## Calculated maximum atomic spin moment and formation energy, crystals that contain selenium

Calculated values of maximum atomic spin moment and formation energy for 11 crystals that contain selenium are given below. All runs used PBE+U in VASP 6.6.1.

| crystal | max. spin moment of an atom (μB) | formation energy (eV/atom) |
|---|---|---|
| EuB2Se4 (R-3) | 6.8 | −0.900 |
| EuCu2GeSe4 (P3_121) | 6.7 | −0.913 |
| CsGd2Ag3Se5 (Cmcm) | 6.9 | −1.338 |
| Fe2SeO6 (P321) | 4.3 | −1.409 |
| CrTlSe2O8 (C2/m) | 2.9 | −1.424 |
| Li2Ni2SeO6 (C2/m) | 1.8 | −1.561 |
| K2CoSe2O6 (C2/m) | 2.7 | −1.620 |
| Li2MnSeO6 (Pnn2) | 3.1 | −1.728 |
| V3Pb4SeO13 (R3m) | 1.0 | −1.854 |
| Ba2NiSe3O9 (P-1) | 1.8 | −1.997 |
| Ba2NiSeO6 (Fm-3m) | 1.8 | −2.035 |

Of the crystals in the table, EuB2Se4 had the highest formation energy (−0.900 eV/atom) and Ba2NiSeO6 the lowest formation energy (−2.035 eV/atom). The table showed a tendency for the maximum atomic spin moment to be larger in crystals whose formation energy was higher. Against this tendency, the maximum atomic spin moment of Li2Ni2SeO6 (1.8 μB) was smaller than that of Li2MnSeO6 (3.1 μB), even though Li2Ni2SeO6 had the higher formation energy (−1.561 eV/atom against −1.728 eV/atom). The 8 crystals that contain oxygen had a mean formation energy of −1.704 eV/atom. The others had a mean of −1.050 eV/atom.